I computed net spin moment per atom and formation energy for 9 crystals of four elements with PBE, using VASP 6.6.1. The results are in the table. The mean atomic mass is not a calculated result. It follows from the formula.

| crystal | structure | net moment per atom (μB) | formation energy (eV/atom) | mean atomic mass (u) |
|---|---|---|---|---|
| Fe4Au2Si5Ge2 | C2/m | 0.00 | −0.19 | 69.5 |
| Sc2Co2Os3B4 | Pbam | 0.00 | −0.51 | 74.7 |
| Hf6Co8Ni8P7 | Fm-3m | 0.00 | −0.75 | 76.9 |
| Sc5Al7Co3Pt6 | P-6 | 0.00 | −0.79 | 83.9 |
| AlInCu2F8 | Immm | 0.01 | −2.24 | 35.1 |
| GaFeAs2O6 | R3m | 0.50 | −1.29 | 37.1 |
| GaCoAgO3 | Pmn2_1 | 0.51 | −0.87 | 47.4 |
| Ta3Mn2FeC | Fd-3m | 0.55 | −0.34 | 102.9 |
| LuFeCoO4 | R3m | 1.14 | −1.92 | 50.5 |

Crystals with a higher mean atomic mass mostly have a higher formation energy too. One exception: Sc5Al7Co3Pt6 has a higher mean atomic mass than Fe4Au2Si5Ge2, 83.9 u against 69.5 u, but its formation energy is lower, −0.79 eV/atom against −0.19 eV/atom. Of all entries, Fe4Au2Si5Ge2 has the highest formation energy (−0.19 eV/atom) and AlInCu2F8 the lowest (−2.24 eV/atom). Whether each of these crystals can be made is open. Calculations of this kind do not answer it, and some crystals are purely theoretical.